### Calculated density of states near the Fermi level, formation energy and volume per atom of crystals that contain silicon

For 12 crystals that contain silicon, the density of states near the Fermi level, formation energy and volume per atom were calculated with PBE using GPAW, and the results are given in the following table. The mean atomic mass did not come from the calculations. It was obtained directly from the formula of each crystal.

```
crystal      structure  DOS within 0.2 eV of the Fermi level (states/eV per atom)  formation energy (eV/atom)  volume per atom (Å³)  mean atomic mass (u)
Ti4PtSi3            Pm                                                      0.802                     -0.7195                  15.7                    59
Ti3MoSi4            Pm                                                      0.606                     -0.6332                  14.7                    44
TiTaSiC         P4/mmm                                                      0.449                     -0.0748                  14.0                    67
SiGe2           I4/mmm                                                      0.437                      0.4144                  18.7                    58
ZrTiSiGe          Pmm2                                                      0.434                     -0.5368                  17.3                    60
TiSiGe            Fdd2                                                      0.372                     -0.4644                  15.2                    50
MgSiSb2            R3m                                                      0.347                      0.0725                  31.5                    74
Ni2Pt2SiGe3         Pm                                                      0.322                     -0.4214                  15.1                    94
HfSi2             Fddd                                                      0.305                     -0.5071                  16.3                    78
Pd5PtSiGe2          Pm                                                      0.221                     -0.5517                  15.2                   100
ZrSi3Ge4            Cm                                                      0.212                     -0.0308                  19.0                    58
Si3GeC6             Cm                                                      0.166                      0.5239                   9.9                    23
```

The values did not reveal any clear connection between the mean atomic mass and the volume per atom. No crystal in the table exceeded MgSiSb2 in volume per atom (31.5 Å³), and none fell below Si3GeC6 (9.9 Å³).